Band gaps of crystals with the spinel structure

The band gaps of 16 crystals with the spinel structure follow. They were calculated with GPAW, using LDA. Mean atomic mass comes from the chemical formula alone, not from the calculations.

| crystal | mean atomic mass (u) | band gap (eV) |
|---|---|---|
| Mg2SiO4 | 20.10 | 5.24 |
| Mg2TiO4 | 22.92 | 4.57 |
| ZnAl2O4 | 26.19 | 4.23 |
| Mg2GeO4 | 26.46 | 3.37 |
| ZnGa2O4 | 38.40 | 2.63 |
| ZnIn2O4 | 51.29 | 1.43 |
| MgSc2S4 | 34.64 | 1.34 |
| Lu2CdS4 | 84.37 | 0.80 |
| Sc2CdS4 | 47.22 | 0.66 |
| Al2CoO4 | 25.27 | 0.43 |
| Y2CdSe4 | 86.59 | 0.38 |
| Cr2CuSe4 | 69.06 | 0.00 |
| Co2CuSe4 | 71.04 | 0.00 |
| V2CuSe4 | 68.76 | 0.00 |
| Co2PdS4 | 50.36 | 0.00 |
| Co2NiS4 | 43.54 | 0.00 |

As a rule, the mean atomic mass is lower where the band gap is larger. The rule is not strict. Compare Lu2CdS4 and Co2NiS4. The band gap of Lu2CdS4 is larger: 0.80 eV against 0.00 eV. But its mean atomic mass is higher: 84.37 u against 43.54 u. ZnGa2O4 and Al2CoO4 form a further exception. With 2.63 eV, ZnGa2O4 has a larger band gap than Al2CoO4 with 0.43 eV. But the mean atomic mass of ZnGa2O4 is higher: 38.40 u for ZnGa2O4, 25.27 u for Al2CoO4. Crystals that contain oxygen: 7 entries, mean band gap 3.13 eV. All others: mean band gap 0.35 eV.